For 9 crystals of space group I-4 that contain arsenic, the minimum optical phonon frequency, density, volume per atom and band gap come from calculations with PBEsol in GPAW. The table collects them.

```json
[
  {"crystal": "VZn2BAs4", "min. optical phonon at Γ (cm⁻¹)": 54, "density (g/cm³)": 5.259, "volume per atom (Å³)": 19.428, "band gap (eV)": 0.000},
  {"crystal": "Al5AsP4", "min. optical phonon at Γ (cm⁻¹)": 134, "density (g/cm³)": 2.640, "volume per atom (Å³)": 20.987, "band gap (eV)": 1.414},
  {"crystal": "BeCdSi2As4", "min. optical phonon at Γ (cm⁻¹)": 71, "density (g/cm³)": 4.671, "volume per atom (Å³)": 21.209, "band gap (eV)": 1.043},
  {"crystal": "Al5As4P", "min. optical phonon at Γ (cm⁻¹)": 111, "density (g/cm³)": 3.444, "volume per atom (Å³)": 22.445, "band gap (eV)": 1.346},
  {"crystal": "Al4GaAs5", "min. optical phonon at Γ (cm⁻¹)": 97, "density (g/cm³)": 3.991, "volume per atom (Å³)": 22.979, "band gap (eV)": 1.352},
  {"crystal": "InAsS4", "min. optical phonon at Γ (cm⁻¹)": 69, "density (g/cm³)": 3.525, "volume per atom (Å³)": 24.968, "band gap (eV)": 1.624},
  {"crystal": "Ga4SbAs5", "min. optical phonon at Γ (cm⁻¹)": 60, "density (g/cm³)": 5.147, "volume per atom (Å³)": 25.012, "band gap (eV)": 0.000},
  {"crystal": "MgHgSn2As4", "min. optical phonon at Γ (cm⁻¹)": 35, "density (g/cm³)": 5.684, "volume per atom (Å³)": 27.828, "band gap (eV)": 0.000},
  {"crystal": "MgHgPb2As4", "min. optical phonon at Γ (cm⁻¹)": 29, "density (g/cm³)": 6.652, "volume per atom (Å³)": 29.298, "band gap (eV)": 0.000}
]
```

The highest minimum optical phonon frequency belongs to Al5AsP4, at 134 cm⁻¹. The lowest belongs to MgHgPb2As4, at 29 cm⁻¹. As a tendency, the minimum optical phonon frequency is lower in crystals whose density is higher. BeCdSi2As4 and InAsS4 break the tendency. With 4.671 g/cm³, BeCdSi2As4 has a higher density than InAsS4, which has 3.525 g/cm³. Yet the minimum optical phonon frequency of BeCdSi2As4, 71 cm⁻¹, is higher than that of InAsS4, 69 cm⁻¹.